Calculations with r2SCAN in VASP supply the minimum direct gaps of 7 crystals of space group P3m1, which the following table sets side by side. All calculations start from crystal structures that PBE has already relaxed. We take the mean atomic mass straight from each formula rather than from the calculations.

| crystal | minimum direct gap (eV) | mean atomic mass (u) |
|---|---|---|
| Na3Li3Sb2 | 1.5 | 41.66 |
| ZrSn3O8 | 2.8 | 47.95 |
| Si3CO8 | 5.6 | 18.69 |
| BeCdTeSe | 0.8 | 82.00 |
| Si5Ge7 | 0.8 | 54.07 |
| Al3SbAs2 | 1.0 | 58.76 |
| SiGe5 | 0.4 | 65.21 |

Sort the crystals by mean atomic mass, and their minimum direct gaps mostly run the other way. The trend does not hold for ZrSn3O8 and Na3Li3Sb2. The mean atomic mass of ZrSn3O8 (47.95 u) exceeds that of Na3Li3Sb2 (41.66 u), while the minimum direct gap of ZrSn3O8 (2.8 eV) is larger than the 1.5 eV of Na3Li3Sb2. Si3CO8 has the largest minimum direct gap in the table, 5.6 eV, while SiGe5 has the smallest, 0.4 eV.